Effective hole mass and band gap across crystals that contain nitrogen

Here we turn to 9 crystals that contain nitrogen. Their effective hole mass and band gap, as calculated with vdW-DF-cx in SIESTA, are listed in the table that follows. The geometries entering these calculations come from a prior relaxation with PBE.

```
crystal     structure  hole mass (mₑ)  band gap (eV)
Lu2ZrS2N2       P-6m2            0.23          0.771
Y2ZrS2N2        P-6m2            0.23          0.772
GaIn2BN4           Pm            0.23          0.498
Sc5InN6          Cmmm            0.33          0.357
Sc2Al2InN5         Cm            0.56          1.613
Hf5SnN8         F-43m            0.56          0.795
Si5GeN8            Pm            1.06          3.921
La4S3N2          Pnnm            1.15          1.090
Si2GeN4            Pm            1.19          3.390
```

For the 3 crystals that contain indium, the mean effective hole mass is 0.37 mₑ, and for all the others it is 0.74 mₑ. We can see a general tendency here: where the band gap is larger, the effective hole mass is mostly larger as well. The tendency does not hold for Lu2ZrS2N2 and Sc5InN6. With a larger band gap (0.771 eV against 0.357 eV), Lu2ZrS2N2 still has a smaller effective hole mass (0.23 mₑ against 0.33 mₑ).